Band gap and density of crystals that contain scandium

The table below lists the band gap and density of 14 crystals that contain scandium, as calculated with LDA in VASP.

```json
[
  {"crystal": "LuScO3", "structure": "P3m1", "band gap (eV)": 3.680, "density (g/cm³)": 7.9},
  {"crystal": "Sc2Ti2O7", "structure": "C2/m", "band gap (eV)": 3.616, "density (g/cm³)": 3.5},
  {"crystal": "La2ScNbO7", "structure": "Ama2", "band gap (eV)": 3.308, "density (g/cm³)": 6.1},
  {"crystal": "LaYSc2O6", "structure": "Cm", "band gap (eV)": 3.171, "density (g/cm³)": 5.4},
  {"crystal": "BaCaScTaO6", "structure": "F-43m", "band gap (eV)": 3.070, "density (g/cm³)": 6.4},
  {"crystal": "LaScAlInO6", "structure": "R3", "band gap (eV)": 2.895, "density (g/cm³)": 6.2},
  {"crystal": "ScAlGa2N4", "structure": "Pm", "band gap (eV)": 2.805, "density (g/cm³)": 4.8},
  {"crystal": "ScGaN2", "structure": "Cm", "band gap (eV)": 2.047, "density (g/cm³)": 4.9},
  {"crystal": "Sc2GaIn2N5", "structure": "R3m", "band gap (eV)": 1.648, "density (g/cm³)": 6.9},
  {"crystal": "YSc5N6", "structure": "P-3m1", "band gap (eV)": 0.000, "density (g/cm³)": 4.8},
  {"crystal": "Sc5P2N3", "structure": "R-3m", "band gap (eV)": 0.000, "density (g/cm³)": 4.1},
  {"crystal": "La2ScHf", "structure": "Pmm2", "band gap (eV)": 0.000, "density (g/cm³)": 8.0},
  {"crystal": "Sc3Ga3In2", "structure": "P-6m2", "band gap (eV)": 0.000, "density (g/cm³)": 6.0},
  {"crystal": "ScCu4Pt", "structure": "F-43m", "band gap (eV)": 0.000, "density (g/cm³)": 10.7}
]
```

In this set of crystals, the density shows no clear dependence on the band gap. LuScO3 and Sc2Ti2O7 have nearly the same band gap (3.680 eV and 3.616 eV), but clearly different values of the density (7.9 g/cm³ and 3.5 g/cm³).